## Calculated ionisation energy, electron affinity and band gap for films that contain tin

Using VASP 6.6.1 with LDA, we computed the ionisation energy, electron affinity and band gap of 16 films that contain tin. The table summarizes the results.

| crystal | crystal structure | film | ionisation energy (eV) | electron affinity (eV) | band gap (eV) |
|---|---|---|---|---|---|
| ZnSnO3(001) | C2/m | 11.6 Å | 8.06 | 6.4 | 1.713 |
| SnSiO4(100) | P-42_1m | 8.9 Å | 7.92 | 6.0 | 1.956 |
| SnO2(100) | I4_1/amd | 4.0 Å | 7.64 | 5.8 | 1.825 |
| Hf3Sn2O10(100) | – | 9 Å, Sn at the surface | 5.70 | 5.2 | 0.489 |
| ZnSnP2(110) | I-42d | 7.9 Å | 5.30 | 4.7 | 0.555 |
| BeSnAs2(11-20) | R3m | 3.9 Å | 5.35 | 4.7 | 0.703 |
| ZnSnSb2(110) | I-42d | 4.4 Å | 4.96 | 4.5 | 0.433 |
| HfSnS3(010) | Pnma | 5.5 Å | 5.91 | 4.4 | 1.476 |
| CdSnO3(0001) | R-3 | 4.9 Å | 6.43 | 4.4 | 2.051 |
| SnS2(110) | I-42d | 5.7 Å | 6.01 | 4.3 | 1.703 |
| GeSnTe2(010) | Cm | 4.3 Å | 4.57 | 4.2 | 0.407 |
| GeSn(11-20) | R-3m | 8.5 Å, H-capped | 4.59 | 4.1 | 0.487 |
| SnPb4Se5(100) | I4/mmm | 8.5 Å | 4.65 | 4.0 | 0.656 |
| GeSnS2(010) | Cm | 3.9 Å | 5.05 | 4.0 | 1.055 |
| NaSnP(11-20) | P6_3mc | 7.7 Å | 3.90 | 2.9 | 1.004 |
| BaSnS2(010) | P2_1/c | 11.9 Å | 3.91 | 2.2 | 1.682 |

Looking across the table, electron affinity and ionisation energy mostly move together, a larger electron affinity usually meaning a higher ionisation energy. Compare ZnSnP2(110) and SnS2(110): ZnSnP2(110) has the larger electron affinity, 4.7 eV against 4.3 eV, yet its ionisation energy of 5.30 eV is lower than the 6.01 eV found for SnS2(110). Likewise, the ionisation energy of Hf3Sn2O10(100) is lower than that of CdSnO3(0001) (5.70 eV against 6.43 eV), even though Hf3Sn2O10(100) has the larger electron affinity, 5.2 eV compared with 4.4 eV.